Crystals of space group I-4m2 that contain oxygen and their effective hole mass, bulk modulus and shear modulus

Calculations with PBE in VASP gave the effective hole mass, bulk modulus and shear modulus of 11 crystals of space group I-4m2 that contain oxygen. The table shows the results.

| crystal | hole mass (mₑ) | bulk modulus (GPa) | shear modulus (GPa) |
|---|---|---|---|
| Ca2CrWO8 | 7.00 | 70 | 27 |
| Zr2TiSiO8 | 4.31 | 195 | 71 |
| HfGeO4 | 3.86 | 172 | 59 |
| Zr2SiSnO8 | 3.53 | 186 | 63 |
| LuNbSi2O8 | 3.47 | 197 | 95 |
| ScNbSi2O8 | 2.61 | 207 | 100 |
| ZrHfGe2O8 | 2.43 | 194 | 85 |
| ScTaO4 | 1.88 | 167 | 55 |
| LaTi2TaO8 | 1.36 | 169 | 53 |
| Li2LuInO4 | 0.89 | 92 | 43 |
| TaSi2BiO8 | 0.59 | 186 | 77 |

Of all crystals here, Ca2CrWO8 has the largest effective hole mass, with 7.00 mₑ. At the other end is TaSi2BiO8, with 0.59 mₑ. We find no clear link between the effective hole mass and the bulk modulus here. Among these crystals, 3 contain tantalum. Their mean effective hole mass is 1.28 mₑ. For the rest it is 3.51 mₑ.